Calculations with r2SCAN in VASP provide the maximum atomic spin moments of the 6 crystals that contain caesium gathered in the table below. All structures had first been relaxed with PBE+U, and the present calculations were carried out on these relaxed structures. Unlike the other columns, the mean atomic mass requires no calculation of this kind, since it is fixed by the formula alone.

```
crystal	structure	max. spin moment of an atom (μB)	mean atomic mass (u)
Cs2KVF6	R-3m	1.85	46.98
Cs6Fe2O5	C2/m	3.48	76.09
CsVGe3O9	P-6c2	0.00	38.98
Cs2Cr2P2O7	Imm2	2.91	41.83
CsNbV3O9	Pmn2_1	1.10	37.33
CsMnCuF5	Imma	4.49	43.30
```

Of the crystals listed, CsMnCuF5 has the largest maximum atomic spin moment, 4.49 μB, and CsVGe3O9 the smallest, at 0.00 μB. The mean atomic mass and the maximum atomic spin moment tend to go together: where the mean atomic mass is higher, the maximum atomic spin moment is mostly larger as well.

A departure from this tendency is seen for Cs2KVF6 and Cs2Cr2P2O7. Of the two, Cs2KVF6 has the higher mean atomic mass, 46.98 u compared with 41.83 u, whereas its maximum atomic spin moment, 1.85 μB, is smaller than the 2.91 μB of Cs2Cr2P2O7. The 3 crystals that contain vanadium have a mean maximum atomic spin moment of 0.98 μB, whereas the others average 3.63 μB.